**Nitrogen-doped crystals: gap between filled and empty levels and maximum atomic spin moment**

With VASP, the gap between filled and empty levels and maximum atomic spin moment were computed at the r2SCAN level for 9 nitrogen-doped crystals, which are collected in the following table.

```json
[
  {"crystal": "BaTiO3", "crystal structure": "R3m", "defect": "N-doped, cell of 35 atoms", "gap between filled and empty levels (eV)": 1.3, "max. spin moment of an atom (μB)": 0.55},
  {"crystal": "Tl2O", "crystal structure": "–", "defect": "N-doped, sheet, cell of 36 atoms", "gap between filled and empty levels (eV)": 0.7, "max. spin moment of an atom (μB)": 0.49},
  {"crystal": "Sc2O3", "crystal structure": "C2/m", "defect": "N-doped, cell of 30 atoms", "gap between filled and empty levels (eV)": 1.3, "max. spin moment of an atom (μB)": 0.54},
  {"crystal": "HfO2", "crystal structure": "Pbca", "defect": "N-doped, cell of 48 atoms", "gap between filled and empty levels (eV)": 1.2, "max. spin moment of an atom (μB)": 0.48},
  {"crystal": "Al2SiO5", "crystal structure": "Pnma", "defect": "N-doped, cell of 32 atoms", "gap between filled and empty levels (eV)": 2.1, "max. spin moment of an atom (μB)": 0.57},
  {"crystal": "SbAsO4", "crystal structure": "–", "defect": "N-doped, sheet, cell of 24 atoms", "gap between filled and empty levels (eV)": 1.8, "max. spin moment of an atom (μB)": 0.60},
  {"crystal": "TiSiC2", "crystal structure": "R3m", "defect": "N-doped, cell of 48 atoms", "gap between filled and empty levels (eV)": 0.0, "max. spin moment of an atom (μB)": 0.11},
  {"crystal": "CsIO3", "crystal structure": "R3m", "defect": "N-doped, cell of 45 atoms", "gap between filled and empty levels (eV)": 1.4, "max. spin moment of an atom (μB)": 0.59},
  {"crystal": "Zn3CdO4", "crystal structure": "P3m1", "defect": "N-doped, cell of 48 atoms", "gap between filled and empty levels (eV)": 0.0, "max. spin moment of an atom (μB)": 0.33}
]
```

Crystals with a larger gap between filled and empty levels tend to have a larger maximum atomic spin moment as well. Against this tendency, the maximum atomic spin moment of N-doped HfO2 (0.48 μB) is smaller than that of N-doped Tl2O (0.49 μB), even though the gap between filled and empty levels of N-doped HfO2 (1.2 eV) is larger than that of N-doped Tl2O (0.7 eV).